### The density and volume per atom of crystals of three elements

Using VASP 6.6.1 at the PBE level, we obtain the density and volume per atom for 11 crystals of three elements. The table below summarizes them. Unlike the other columns, the mean atomic mass requires no calculation, since the formula determines it.

```
crystal          structure  density (g/cm³)  mean atomic mass (u)  volume per atom (Å³)
BaAgF3              P6/mmm             3.29                  60.4                  30.5
TaNbSb3   cubic perovskite             7.20                 127.8                  29.5
Mg2CdSe3             P-3m1             5.02                  66.3                  21.9
CsInH4              P4/mmm             3.42                  42.0                  20.4
Li2Al3H9            P4/mmm             1.16                   7.4                  10.6
KFe2S2              I4/mmm             4.10                  43.0                  17.4
NaZrO2               P-3m1             4.78                  36.6                  12.7
AlInAs2              P-4m2             4.59                  72.9                  26.4
Cd5HgS6               P3m1             5.02                  79.6                  26.3
SrScH6                  Pm             3.12                  17.3                   9.2
Cs2TaGa             P6/mmm             4.21                 129.1                  51.0
```

- As a rule, though not without exception, the crystals with the larger volume per atom also show the higher mean atomic mass.
- BaAgF3 and Cd5HgS6 depart from the trend. With a volume per atom of 30.5 Å³, BaAgF3 exceeds Cd5HgS6 (26.3 Å³), yet the mean atomic mass of BaAgF3, 60.4 u, is lower than that of Cd5HgS6, 79.6 u.
- For the volume per atom, Cs2TaGa marks the upper end of the table at 51.0 Å³, and SrScH6 marks the lower end at 9.2 Å³.

As a rule, PBE yields slightly larger volumes than measurement and therefore slightly smaller densities.